Computed bulk modulus and density, crystals that contain gallium

For 15 crystals that contain gallium, the table gives the bulk modulus and density as calculated with MACE-MPA-0+D3(BJ) in MACE.

```
crystal,bulk modulus (GPa),density (g/cm³)
AlGaSeS (P3m1),33.5,3.700
Al2GaIn2P5 (Pm),89.0,3.765
GaIn7As2P6 (Pm),69.7,4.855
Ga5SbAs2P2 (R3m),72.3,4.967
Al2GaInSb4 (P-4m2),54.8,4.987
Sc2GaInO6 (R-3),138.9,5.035
Al2GaInO6 (P-3m1),196.6,5.367
GdAlGa2O6 (Cm),127.5,5.659
Ga2In2As3N (Pm),66.1,5.754
Zn2Ga3InO8 (Cm),163.0,6.053
AlGa3In2N6 (Cm),153.4,6.098
GaIn3Cu4O8 (C2/m),123.8,6.205
Lu2GaInO6 (P-6m2),163.3,8.150
AlGaBi2O6 (R-3),132.1,8.826
Lu2AlGaIn2N6 (Pm),205.5,9.256
```

For density, the values run between 3.700 g/cm³ for AlGaSeS and 9.256 g/cm³ for Lu2AlGaIn2N6. As a rule, where the bulk modulus is higher, the density is higher too. One departure is seen for Al2GaInO6, whose bulk modulus of 196.6 GPa is higher than the 123.8 GPa of GaIn3Cu4O8, while its density of 5.367 g/cm³ is lower than the 6.205 g/cm³ of GaIn3Cu4O8.